# Band gaps of crystals of two elements

For 16 crystals of two elements I have put together the band gaps below. None of these numbers are measured. They come from GLLB-SC calculations run in GPAW 26.7.0. For the crystal structures, a relaxation with another method, rev-vdW-DF2, was done first. The mean atomic mass column did not need any calculation, since it comes straight from the chemical formula.

| crystal | band gap (eV) | mean atomic mass (u) |
|---|---|---|
| TlI (Cmcm) | 3.480 | 165.6 |
| GaTe (R3m) | 0.529 | 98.7 |
| GaN (Fmm2) | 1.982 | 41.9 |
| PbS (Cmcm) | 2.075 | 119.6 |
| ZnCl2 (R-3m) | 6.730 | 45.4 |
| PbO (Pmn2_1) | 3.373 | 111.6 |
| PbO (P4/nmm) | 2.681 | 111.6 |
| GeTe (Cmcm) | 0.666 | 100.1 |
| CaCl2 (R-3m) | 9.019 | 37.0 |
| GeS (Cmcm) | 0.907 | 52.3 |
| WTe2 (R3m) | 1.419 | 146.3 |
| SnS (Cmcm) | 0.692 | 75.4 |
| PbO (Pbcm) | 3.860 | 111.6 |
| PbBr2 (Pnma) | 4.469 | 122.3 |
| SnO (Pbcm) | 2.943 | 67.4 |
| BAs (P3m1) | 0.949 | 42.9 |

I could not find any clear connection between the mean atomic mass and the band gap in these crystals. Look at GeS 0.907 eV, SnS 0.692 eV, PbS 2.075 eV, where just one element goes down the periodic table within its group. The band gap does not move in one direction along the series. Among the 3 crystals that contain tellurium, the band gap averages 0.871 eV, while the other crystals average 3.320 eV.